Calculated minimum direct gap and effective electron mass for crystals of two elements

The table lists the minimum direct gap and effective electron mass of 9 crystals of two elements, calculated with r2SCAN+rVV10 in VASP 6.6.1. Structural relaxation preceded these calculations and used rev-vdW-DF2.

| crystal | structure | minimum direct gap (eV) | electron mass (mₑ) |
|---|---|---|---|
| BN | P-6m2 | 5.1 | 0.77 |
| BN | P6_3/mmc | 4.1 | 0.54 |
| Ge2O3 | Cmcm | 2.6 | 0.81 |
| SnO | Cmc2_1 | 1.9 | 0.29 |
| GeS | Pnma | 1.3 | 0.26 |
| GeS | Cmcm | 1.1 | 0.25 |
| SnS | Cmcm | 0.9 | 0.20 |
| Tl2O | R-3m | 0.8 | 0.18 |
| GeSe | R3m | 0.5 | 0.39 |

The largest effective electron mass is found for Ge2O3 and the smallest for Tl2O, with 0.81 mₑ and 0.18 mₑ. Crystals with a larger minimum direct gap tend to have a larger effective electron mass, though not in every case. One exception is GeS (Cmcm). It has a larger minimum direct gap than GeSe, 1.1 eV against 0.5 eV, but a smaller effective electron mass, 0.25 mₑ against 0.39 mₑ. A mean effective electron mass of 0.24 mₑ holds for the 3 crystals that contain sulfur, and one of 0.50 mₑ for the others.